# Table of volume per atom, Fermi velocity, density and density of states near the Fermi level for crystals that contain copper

The values in the following table are volume per atom, Fermi velocity, density and density of states near the Fermi level for 14 crystals that contain copper, all computed with optB86b-vdW in VASP 6.6.1.

```
crystal                volume per atom (Å³)  mean Fermi velocity (×10⁵ m/s)  density (g/cm³)  DOS within 0.2 eV of the Fermi level (states/eV per atom)
TiCu2W (Pmm2)                        14.029                             3.8            10.62                                                        0.8
CdCuO2 (R3m)                         13.796                             1.9             6.26                                                        0.8
TiVCu2 (Pmm2)                        13.222                             3.4             7.09                                                        0.8
TiNbCu2 (Pmm2)                       14.675                             3.8             7.58                                                        0.7
ScCu (CsCl type)                     16.863                             4.7             5.34                                                        0.7
TaAlCoCu (Pmm2)                      13.649                             3.3            10.05                                                        0.7
CuPd (CsCl type)                     13.335                             3.8            10.58                                                        0.7
CuPtSeO (R3m)                        14.417                             3.8            10.18                                                        0.7
MnCuSb (half-Heusler)                18.293                             5.4             7.27                                                        0.5
InNiCu2 (P4/mmm)                     13.544                             6.1             9.21                                                        0.5
CuPdSn2 (P-3m1)                      19.478                            10.0             8.68                                                        0.3
AlCu (CsCl type)                     13.180                             8.6             5.70                                                        0.3
CuSiN2 (P-6m2)                       10.835                             5.6             4.58                                                        0.3
ZnGaCu2 (P4/mmm)                     13.070                            11.6             8.33                                                        0.2
```

On the whole, the density of states near the Fermi level falls as the Fermi velocity rises: where the Fermi velocity is higher, the density of states near the Fermi level is mostly lower. The tendency does not hold for TiCu2W and TaAlCoCu. Although TiCu2W has the higher Fermi velocity, 3.8 ×10⁵ m/s compared with 3.3 ×10⁵ m/s, its density of states near the Fermi level of 0.8 states/eV per atom is higher than the 0.7 states/eV per atom of TaAlCoCu. The highest Fermi velocity in the table belongs to ZnGaCu2 (11.6 ×10⁵ m/s), the lowest to CdCuO2 (1.9 ×10⁵ m/s).